### Volume per atom and maximum atomic spin moment of crystals that contain fluorine

Calculations with PBE+U in VASP 6.6.1 supply the volume per atom and maximum atomic spin moment of 12 crystals that contain fluorine, which the following table sets side by side.

| crystal | structure | volume per atom (Å³) | max. spin moment of an atom (μB) |
|---|---|---|---|
| Li6V2PdF18 | C2 | 11.43 | 0.98 |
| NaMgCrF6 | P321 | 12.28 | 2.92 |
| V3AgO2F6 | P2_1/c | 12.70 | 1.95 |
| AlCo3F12 | Im-3m | 13.63 | 3.35 |
| Sr2Mn3F10 | C2/m | 14.44 | 4.67 |
| KNiPdF5 | Imma | 15.22 | 1.83 |
| KZnCoF6 | C2/m | 15.49 | 3.25 |
| Rb4Mg3MnF12 | R-3m | 15.69 | 4.68 |
| Ti2CrAg6F18 | P-3m1 | 15.76 | 2.94 |
| Rb3Ni2F7 | I4/mmm | 15.81 | 1.83 |
| K2VOF5 | C2/c | 17.47 | 0.00 |
| K9TiFe2F18 | P-3m1 | 19.27 | 4.14 |

The maximum atomic spin moments scatter without a clear trend when we order the crystals by volume per atom. Among the crystals, 4 contain potassium. Their mean volume per atom is 16.86 Å³, against 13.97 Å³ for all the others.